The table below lists the longitudinal speed of sound and minimum optical phonon frequency of 8 crystals with the cubic Laves structure, all calculated with r2SCAN in the unnamed code.

<table>
<tr><th>crystal</th><th>longitudinal speed of sound (km/s)</th><th>min. optical phonon at Γ (cm⁻¹)</th></tr>
<tr><td>ThRu2</td><td>3.87</td><td>19.1</td></tr>
<tr><td>ThNi2</td><td>4.06</td><td>88.7</td></tr>
<tr><td>BaAl2</td><td>4.60</td><td>97.8</td></tr>
<tr><td>HfZn2</td><td>4.48</td><td>102.6</td></tr>
<tr><td>ThCo2</td><td>4.04</td><td>104.3</td></tr>
<tr><td>NbZn2</td><td>5.84</td><td>106.8</td></tr>
<tr><td>LaAl2</td><td>5.35</td><td>107.8</td></tr>
<tr><td>LuAl2</td><td>5.33</td><td>115.9</td></tr>
</table>

The longitudinal speed of sound is highest for NbZn2, at 5.84 km/s, and lowest for ThRu2, at 3.87 km/s. On the whole, the minimum optical phonon frequency rises along with the longitudinal speed of sound: where the longitudinal speed of sound is higher, the minimum optical phonon frequency is usually higher too.

Not every pair follows the trend. Compare BaAl2 and ThCo2: the longitudinal speed of sound is 4.60 km/s for BaAl2 and 4.04 km/s for ThCo2, while the minimum optical phonon frequency is 97.8 cm⁻¹ and 104.3 cm⁻¹, so here the minimum optical phonon frequency is lower for the crystal whose longitudinal speed of sound is higher. For the 3 crystals in the table that contain thorium, the longitudinal speed of sound averages 3.99 km/s. The other crystals have a mean longitudinal speed of sound of 5.12 km/s.